Maximum zone-centre phonon frequency without LO shift and effective electron mass computed for crystals that contain chlorine

Below are calculated values of the maximum zone-centre phonon frequency without LO shift and effective electron mass for 8 crystals that contain chlorine, obtained with PBEsol+D3 in SIESTA.

```
crystal,"max. phonon at Γ, no LO shift (cm⁻¹)",electron mass (mₑ)
NaClO3 (P2_1/m),952,2.09
Ca2ZnCl2O2 (I4/mmm),630,0.74
Rb4HCl3 (P4/mmm),541,0.50
MgZnCl4 (C2/m),343,0.41
MgCdCl4 (P2/m),326,0.37
BaClF (P4/nmm),287,0.58
Ca2AsCl (R-3m),248,0.42
Rb3BrCl2 (P-3m1),148,0.40
```

On the whole, crystals with a larger effective electron mass also tend to have a higher maximum zone-centre phonon frequency without LO shift, although the trend is not without exceptions. BaClF and MgZnCl4 go against this tendency: with an effective electron mass of 0.58 mₑ, BaClF exceeds MgZnCl4 (0.41 mₑ) in this respect, yet its maximum zone-centre phonon frequency without LO shift, 287 cm⁻¹, is lower than that of MgZnCl4, 343 cm⁻¹.

Ca2AsCl likewise breaks the pattern when set beside MgCdCl4. With 0.42 mₑ, its effective electron mass is larger than the 0.37 mₑ of MgCdCl4, but its maximum zone-centre phonon frequency without LO shift (248 cm⁻¹) is lower than that of MgCdCl4 (326 cm⁻¹). Of all the crystals listed, NaClO3 has the highest maximum zone-centre phonon frequency without LO shift (952 cm⁻¹) and Rb3BrCl2 the lowest (148 cm⁻¹).